I calculated the Debye temperature, bulk modulus and elastic constant C11 of 9 crystals that contain copper with EAM, using LAMMPS, and collected the results in the table below.

| crystal | elastic Debye temperature (K) | bulk modulus (GPa) | C11 (GPa) |
|---|---|---|---|
| Ni2Cu7 (P-31m) | 368.9 | 147.7 | 245 |
| AlCu8 (I4/mmm) | 363.3 | 144.2 | 233 |
| Co2Ni3Cu3 (P-4m2) | 421.7 | 158.6 | 212 |
| Co5CuAg2 (P3m1) | 313.2 | 144.8 | 210 |
| CoCu (I4_1/amd) | 389.2 | 144.6 | 186 |
| AlCuAg2 (P3m1) | 265.2 | 106.7 | 166 |
| NiCu2Ag (P-3m1) | 256.4 | 115.9 | 148 |
| ZrCu (CsCl type) | 298.5 | 109.6 | 134 |
| Fe7Cu (Fm-3m) | 284.6 | 109.3 | 115 |

The Debye temperature is highest for Co2Ni3Cu3, at 421.7 K, and lowest for NiCu2Ag, at 256.4 K. On the whole, a higher bulk modulus goes with a higher Debye temperature in this table. NiCu2Ag has a higher bulk modulus than Fe7Cu (115.9 GPa against 109.3 GPa), yet its Debye temperature is lower (256.4 K against 284.6 K). The mean Debye temperature comes to 278.3 K over the 3 crystals that contain silver, and to 354.4 K over all others.